Elastic constant C44, bulk modulus and lattice parameter a: calculated values for crystals with the Heusler structure

The 15 crystals with the Heusler structure in this table are compared by elastic constant C44, bulk modulus and lattice parameter a. The calculations used PET-OMAD-S and were run in UPET.

| crystal | C44 (GPa) | bulk modulus (GPa) | a (Å) |
|---|---|---|---|
| TiTaNb2 | 16.9 | 139 | 6.51 |
| LiAl2Rh | 97.2 | 116 | 5.98 |
| LuInCu2 | 48.8 | 95 | 6.47 |
| V2AlRe | 92.2 | 210 | 6.01 |
| VGaNi2 | 107.0 | 192 | 5.72 |
| TiGaCu2 | 78.2 | 132 | 5.94 |
| LiIn2Pt | 57.1 | 94 | 6.51 |
| TaNbMo2 | 40.4 | 208 | 6.39 |
| LiAlAg2 | 58.7 | 80 | 6.24 |
| TiInAu2 | 55.7 | 133 | 6.56 |
| Li2AgGe | 53.3 | 52 | 6.14 |
| LiAlAu2 | 60.8 | 103 | 6.21 |
| LuPd2Pb | 41.8 | 106 | 6.72 |
| MgZnAg2 | 56.3 | 86 | 6.38 |
| LiZn2Ru | 83.9 | 121 | 5.92 |

There is a general tendency for the elastic constant C44 to be lower where the lattice parameter a is larger. TiInAu2 and TaNbMo2 run against this tendency. Although the lattice parameter a of TiInAu2 is larger, 6.56 Å as against 6.39 Å, its elastic constant C44 (55.7 GPa) is higher than that of TaNbMo2 (40.4 GPa). The elastic constant C44 is highest for VGaNi2 (107.0 GPa) and lowest for TiTaNb2 (16.9 GPa).